This table collects calculated volume per atom, minimum direct gap and density for 11 crystals that contain arsenic. The calculations were carried out in SIESTA 5.4.2 with PBEsol+D3(BJ).

```
crystal            volume per atom (Å³)  minimum direct gap (eV)  density (g/cm³)
ZnCdAsI (P3m1)                     27.7                      0.4              5.7
AlIn4SbAs5P (Cm)                   26.8                      0.7              5.2
In7As3P4 (Cm)                      26.2                      0.4              5.2
In5As2P3 (R3m)                     26.2                      0.3              5.2
AlIn2As2P (Imm2)                   25.1                      0.7              4.8
Ga5As2P3 (R3m)                     20.9                      1.2              4.7
Al3Ga2As5 (I-4m2)                  22.7                      1.3              4.4
Al4Sb2AsP (Pm)                     24.8                      0.6              3.8
Al5As4P (R3m)                      22.2                      2.1              3.5
KMgAs (P4/nmm)                     24.9                      1.6              3.1
Al5As2P3 (R3m)                     21.2                      2.2              3.0
```

Crystals whose density is higher mostly turn out to have a smaller minimum direct gap. Ga5As2P3 and Al4Sb2AsP are a case where the tendency fails, since Ga5As2P3 has the higher density (4.7 g/cm³ compared with 3.8 g/cm³) but a minimum direct gap that is larger (1.2 eV compared with 0.6 eV). The minimum direct gap is largest for Al5As2P3, at 2.2 eV, and smallest for In5As2P3, at 0.3 eV. The 4 crystals that contain indium have a mean minimum direct gap of 0.5 eV, whereas the others have a mean of 1.3 eV.